Band gap, effective electron mass and electronic permittivity across crystals that contain magnesium

The table below covers 11 crystals that contain magnesium. The band gap, effective electron mass and electronic permittivity in it were calculated with PBEsol, using the unnamed plane-wave code. Keep in mind that the mean atomic mass comes from the formula, not from the calculations.

```json
[
  {"crystal": "Mg3Be2CdTe6 (Cm)", "mean atomic mass (u)": 81, "band gap (eV)": 2.07, "electron mass (mₑ)": 0.170, "electronic relative permittivity": 6.8},
  {"crystal": "MgZn4S5 (I-4m2)", "mean atomic mass (u)": 45, "band gap (eV)": 2.25, "electron mass (mₑ)": 0.183, "electronic relative permittivity": 5.6},
  {"crystal": "MgSe (zinc blende)", "mean atomic mass (u)": 52, "band gap (eV)": 2.52, "electron mass (mₑ)": 0.185, "electronic relative permittivity": 4.8},
  {"crystal": "MgZnGaAgS4 (I-4)", "mean atomic mass (u)": 49, "band gap (eV)": 1.78, "electron mass (mₑ)": 0.186, "electronic relative permittivity": 6.1},
  {"crystal": "Mg6Se5S (P-62m)", "mean atomic mass (u)": 48, "band gap (eV)": 2.48, "electron mass (mₑ)": 0.249, "electronic relative permittivity": 6.6},
  {"crystal": "MgZn3SiSnO8 (R3m)", "mean atomic mass (u)": 35, "band gap (eV)": 1.57, "electron mass (mₑ)": 0.257, "electronic relative permittivity": 4.3},
  {"crystal": "MgGaInO4 (Imma)", "mean atomic mass (u)": 39, "band gap (eV)": 2.21, "electron mass (mₑ)": 0.261, "electronic relative permittivity": 3.9},
  {"crystal": "MgPb2Br6 (P-31m)", "mean atomic mass (u)": 102, "band gap (eV)": 2.14, "electron mass (mₑ)": 0.349, "electronic relative permittivity": 5.0},
  {"crystal": "KMgScN2 (P-4m2)", "mean atomic mass (u)": 27, "band gap (eV)": 1.55, "electron mass (mₑ)": 0.400, "electronic relative permittivity": 4.7},
  {"crystal": "Ca3MgC8 (Immm)", "mean atomic mass (u)": 20, "band gap (eV)": 1.65, "electron mass (mₑ)": 0.469, "electronic relative permittivity": 3.9},
  {"crystal": "Mg3ZnC4N8 (R-3m)", "mean atomic mass (u)": 19, "band gap (eV)": 2.42, "electron mass (mₑ)": 0.638, "electronic relative permittivity": 3.8}
]
```

Among these crystals, Mg3ZnC4N8 has the largest effective electron mass, 0.638 mₑ, while Mg3Be2CdTe6 has the smallest, 0.170 mₑ. If you sort by effective electron mass, the electronic permittivity mostly goes down, so a larger effective electron mass tends to come with a lower electronic permittivity. If you compare Mg6Se5S with MgZn4S5, it goes against the trend. Mg6Se5S has the larger effective electron mass (0.249 mₑ against 0.183 mₑ), and still its electronic permittivity (6.6) is higher than that of MgZn4S5 (5.6). Compare MgSe and MgZnGaAgS4. Their effective electron mass is nearly the same, 0.185 mₑ and 0.186 mₑ, but their electronic permittivity differs clearly, 4.8 against 6.1.